Computed minimum direct gap, formation energy and mean nearest-neighbour distance of crystals of three elements

Using PW91 in ABINIT, we calculated the minimum direct gap, formation energy and mean nearest-neighbour distance of 10 crystals of three elements, which the table below summarizes. The mean atomic mass is not a calculated result but follows directly from the chemical formula.

| crystal | minimum direct gap (eV) | formation energy (eV/atom) | mean atomic mass (u) | mean nearest-neighbour distance (Å) |
|---|---|---|---|---|
| PbTiO3 (P4mm) | 2.9 | -2.36 | 61 | 1.9897 |
| Na3SI (Pm-3m) | 2.5 | -1.19 | 46 | 2.8867 |
| Na3SI (R3m) | 2.5 | -1.19 | 46 | 2.8714 |
| NbAlO4 (P-4m2) | 2.2 | -2.66 | 31 | 1.9100 |
| ScNbO4 (P-4m2) | 2.1 | -2.98 | 34 | 2.0119 |
| PbTiO3 (cubic perovskite) | 1.7 | -2.32 | 61 | 2.1446 |
| NaCuCl2 (P4/mmm) | 1.3 | -1.02 | 39 | 2.6829 |
| Zn2TeSe (P-4m2) | 0.8 | -0.58 | 84 | 2.5492 |
| KCuCl2 (P4/mmm) | 0.8 | -0.93 | 43 | 2.8803 |
| Zn2TeSe (P3m1) | 0.4 | -0.57 | 84 | 2.5327 |

The formation energy spans from -2.98 eV/atom for ScNbO4 to -0.57 eV/atom for Zn2TeSe (P3m1). The formation energy mostly decreases as the minimum direct gap increases. Compared with ScNbO4, Na3SI (Pm-3m) has a larger minimum direct gap (2.5 eV against 2.1 eV) but a higher formation energy (-1.19 eV/atom against -2.98 eV/atom), contrary to the trend. Crystals that contain oxygen, 4 in number, have a mean formation energy of -2.58 eV/atom, whereas the others have one of -0.91 eV/atom.